Table of shear modulus, bulk modulus and electronic permittivity for crystals of three elements

Below are 7 crystals of three elements. For each, the table gives shear modulus, bulk modulus and electronic permittivity as calculated with r2SCAN+D4 in the unnamed code.

```
crystal	structure	shear modulus (GPa)	bulk modulus (GPa)	electronic relative permittivity
Al2SeS	P-6m2	19	31.1	5.569
Al4AsP3	Amm2	50	88.5	7.521
Na3LiH4	Pm-3m	25	26.2	3.018
Li3SI	R3	17	27.5	3.857
K3SI	R3	5	12.2	2.708
Al3BN4	P-43m	159	235.4	4.478
Rb4Br3Cl	Im-3m	11	18.6	2.702
```

For electronic permittivity, the top value is 7.521, for Al4AsP3. The bottom value is 2.702, for Rb4Br3Cl. The electronic permittivity follows the bulk modulus in most cases. A higher bulk modulus tends to mean a higher electronic permittivity.

Al3BN4 goes against this: its bulk modulus is higher than that of Al2SeS (235.4 GPa against 31.1 GPa), yet its electronic permittivity is lower (4.478 against 5.569). The mean electronic permittivity is 5.856 over the 3 crystals that contain aluminium. Over the others it is 3.071.